**Results for point defects in crystals that contain fluorine: maximum atomic spin moment and maximum gap near the Fermi level**

The following table summarises maximum atomic spin moment and maximum gap near the Fermi level for 9 point defects in crystals that contain fluorine. The values were computed in SIESTA at the PBEsol level. Prior to these calculations, the structures had been relaxed with PBE.

```
crystal	crystal structure	defect	max. spin moment of an atom (μB)	max. gap near the Fermi level (eV)
CdPtF6	R-3	Ga-doped, cell of 32 atoms	0.7	0.53
CsLaNF	R3m	C-doped, cell of 28 atoms	0.6	0.95
SnF2	P4_12_12	In-doped, cell of 24 atoms	0.5	1.68
Y2P3H6F3	P321	P interstitial, cell of 43 atoms	0.4	1.91
KBe2BO3F2	R32	Be vacancy, cell of 35 atoms	0.4	5.60
LiBiF6	R-3	Hf-doped, cell of 32 atoms	0.1	5.02
LiF	rock salt	F vacancy, cell of 53 atoms	0.1	5.79
AgHF2	R-3m	Ag vacancy, cell of 51 atoms	0.1	1.94
CsRbGeF6	F-43m	Cs vacancy, cell of 35 atoms	0.0	6.03
```

The maximum atomic spin moment and the maximum gap near the Fermi level tend to move in opposite directions, a larger maximum atomic spin moment usually being accompanied by a smaller maximum gap near the Fermi level. An exception is seen for the Be vacancy in KBe2BO3F2 and the Ag vacancy in AgHF2: the Be vacancy in KBe2BO3F2 has the larger maximum atomic spin moment of the two (0.4 μB against 0.1 μB), yet its maximum gap near the Fermi level is larger (5.60 eV against 1.94 eV). At the ends of the range of the maximum gap near the Fermi level stand the Cs vacancy in CsRbGeF6 (6.03 eV) and Ga-doped CdPtF6 (0.53 eV).